The table below lists density of states near the Fermi level and mean nearest-neighbour distance for 6 films with (001) faces. All values are calculated, using r2SCAN+D3(BJ) in the unnamed code.

| crystal | crystal structure | film | DOS within 0.2 eV of the Fermi level (states/eV per atom) | mean nearest-neighbour distance (Å) |
|---|---|---|---|---|
| InAu3Sb2(001) | I4/mmm | 8.6 Å | 0.4 | 2.748 |
| TaAlSi(001) | – | 8 Å, Al at the surface | 0.2 | 2.664 |
| TaSiGe(001) | – | 8 Å, Ge at the surface | 0.5 | 2.645 |
| TaSi2(001) | – | 8 Å, Si at the surface | 0.4 | 2.535 |
| TiSi2(001) | Fddd | 10.6 Å | 0.5 | 2.510 |
| Ti2AlO5(001) | Cmcm | 4.8 Å | 0.6 | 1.808 |

TaAlSi(001) has the lowest density of states near the Fermi level here, 0.2 states/eV per atom. At the other end is Ti2AlO5(001), with 0.6 states/eV per atom. There is a rough inverse trend. A larger mean nearest-neighbour distance mostly comes with a lower density of states near the Fermi level. It doesn't hold for every pair. InAu3Sb2(001) has a mean nearest-neighbour distance of 2.748 Å and TaAlSi(001) one of 2.664 Å. Still, the density of states near the Fermi level of InAu3Sb2(001) (0.4 states/eV per atom) is higher than that of TaAlSi(001) (0.2 states/eV per atom).